**Computed values: shear modulus, density, elastic constant C12 and elastic constant C13 of crystals of space group P-6m2 that contain arsenic**

The table below lists the shear modulus, density, elastic constant C12 and elastic constant C13 of 7 crystals of space group P-6m2 that contain arsenic, all calculated with PBEsol in VASP.

| crystal | shear modulus (GPa) | density (g/cm³) | C12 (GPa) | C13 (GPa) |
|---|---|---|---|---|
| BaAgAs | 30.86 | 6.60 | 44.5 | 21.89 |
| LaYBe3As4 | 31.00 | 4.57 | 55.0 | 30.89 |
| RbGe2AsBr2 | 16.25 | 4.73 | 26.3 | 27.66 |
| Fe2AsI | 17.35 | 7.39 | 49.0 | 40.30 |
| RbSn2AsBr2 | 13.05 | 4.95 | 24.6 | 24.24 |
| Y4As2S3 | 31.83 | 4.51 | 60.9 | 34.06 |
| BaCuAs | 37.04 | 6.33 | 39.4 | 28.62 |

The highest elastic constant C13 belongs to Fe2AsI, at 40.30 GPa. At the other end sits BaAgAs, whose elastic constant C13 of 21.89 GPa is the lowest in the table. As a general pattern, the elastic constant C13 tends to be higher where the elastic constant C12 is higher. Some crystals may not follow it. Not every pair follows it. Compare BaAgAs and RbGe2AsBr2: the elastic constant C12 of BaAgAs is 44.5 GPa, that of RbGe2AsBr2 is 26.3 GPa, but for the elastic constant C13 we find 21.89 GPa for BaAgAs and 27.66 GPa for RbGe2AsBr2, so the elastic constant C13 of BaAgAs is lower.